Using GPAW with PBEsol, the density of states near the Fermi level, change in volume per atom and maximum atomic spin moment of 7 point defects in crystals that contain manganese were calculated, and they are listed in the following table.

| crystal | crystal structure | defect | DOS within 0.4 eV of the Fermi level (states/eV per atom) | change in volume (%) | max. spin moment of an atom (μB) |
|---|---|---|---|---|---|
| MnGa4 | Im-3m | Ge-doped, cell of 30 atoms | 0.396 | 0.02 | 1.18 |
| MnAl4Ni3 | P4/mmm | 25% Ge | 0.493 | 1.17 | 1.97 |
| MnB2 | P6/mmm | Zr-doped, cell of 24 atoms | 0.345 | 5.07 | 2.17 |
| MnAl | P4/mmm | 25% Ga | 0.576 | 0.20 | 2.25 |
| MnFe2Ni9 | P4/mmm | 11.1% Co | 0.863 | -0.04 | 3.02 |
| TaMnFe4 | P6_3mc | 25% Hf | 1.170 | 1.24 | 3.03 |
| Li3LaMn2 | P6/mmm | Lu-doped, cell of 36 atoms | 0.823 | -1.55 | 3.34 |

The maximum atomic spin moment ranges from 1.18 μB for Ge-doped MnGa4 to 3.34 μB for Lu-doped Li3LaMn2. Crystals with a larger maximum atomic spin moment mostly have a higher density of states near the Fermi level as well. Compared with Ge-doped MnGa4, Zr-doped MnB2 has a larger maximum atomic spin moment (2.17 μB against 1.18 μB) but a lower density of states near the Fermi level (0.345 states/eV per atom against 0.396 states/eV per atom), which runs against the trend.